Log entry: ionisation energy and electron affinity of films with (11-20) faces

I calculated the ionisation energy and electron affinity of 7 films with (11-20) faces with r2SCAN in the unnamed plane-wave code, and the table below lists the results. I used structures relaxed beforehand with PBE.

```
crystal         crystal structure    film  ionisation energy (eV)  electron affinity (eV)
PdPtF6(11-20)                 R-3  13.2 Å                   8.318                    8.26
Ga3InP4(11-20)               P3m1   9.9 Å                   5.590                    3.82
Si2GeC(11-20)                 R3m   3.4 Å                   5.010                    4.25
AlBAs2(11-20)                 R3m  13.0 Å                   4.988                    4.49
CoAgO2(11-20)            P6_3/mmc   4.3 Å                   4.817                    4.74
In2CO(11-20)                  R3m   5.5 Å                   4.811                    4.77
SiGe6C(11-20)                P3m1   9.6 Å                   4.592                    4.52
```

PdPtF6(11-20) has the highest ionisation energy in the table (8.318 eV), and SiGe6C(11-20) has the lowest ionisation energy (4.592 eV). I find no clear relation between the ionisation energy and the electron affinity in this table. The 3 crystals that contain carbon have a mean ionisation energy of 4.804 eV, the others one of 5.928 eV.